The following table contains surface energy and electron affinity for 16 films that contain cadmium. The values were calculated with VASP at the r2SCAN level.

\begin{tabular}{lrrrr}
\hline
crystal & crystal structure & film & surface energy (J/m²) & electron affinity (eV) \\
\hline
Cd2Sn3O8(110) & C2/m & 10.9 Å & 1.17 & 5.45 \\
ZnCdO2(11-20) & P3m1 & 6.8 Å & 0.83 & 4.69 \\
CdO(001) & rock salt & 4.7 Å & 0.76 & 4.64 \\
Tl2CdGeTe4(100) & I-42m & 4.2 Å & 0.23 & 4.46 \\
In4CdP4Se(11-20) & R3m & 6.3 Å & 0.69 & 4.44 \\
CdSiTeC(11-20) & R3m & 7.8 Å & 0.45 & 4.32 \\
CdSnP2(110) & I-42d & 4.2 Å & 0.59 & 4.16 \\
CdHClO(11-20) & P6\_3mc & 5.5 Å & 0.51 & 4.14 \\
CdZnS2(110) & I-42d & 7.9 Å & 0.49 & 3.84 \\
CaCd2P2(11-20) & P-3m1 & 6.4 Å & 0.89 & 3.84 \\
MgCdS2(11-20) & P3m1 & 8.1 Å & 0.52 & 3.58 \\
MgCd2Te2Se(11-20) & P3m1 & 6.7 Å & 0.33 & 3.47 \\
ZnCdTe2(11-20) & P3m1 & 6.6 Å & 0.25 & 3.40 \\
HgCdTe2(11-20) & P3m1 & 4.6 Å & 0.16 & 3.38 \\
Mg2Zn2CdTe5(010) & Imm2 & 8.9 Å & 0.32 & 3.32 \\
MgCdTe2(11-20) & P3m1 & 6.9 Å & 0.32 & 3.25 \\
\hline
\end{tabular}

Of all entries, the electron affinity is largest for Cd2Sn3O8(110) (5.45 eV) and smallest for MgCdTe2(11-20) (3.25 eV). Where the surface energy is higher, the electron affinity is, as a rule, larger too.

This tendency is not followed by MgCdS2(11-20) and Tl2CdGeTe4(100). Although MgCdS2(11-20) has the higher surface energy (0.52 J/m² against 0.23 J/m²), its electron affinity is smaller (3.58 eV against 4.46 eV). CaCd2P2(11-20) and CdSiTeC(11-20) also depart from the tendency. Although a higher surface energy is found for CaCd2P2(11-20) (0.89 J/m² against 0.45 J/m²), its electron affinity is smaller, with 3.84 eV against 4.32 eV for CdSiTeC(11-20). When the 4 crystals that contain oxygen are taken separately, their mean electron affinity is 4.73 eV, against 3.79 eV for all others.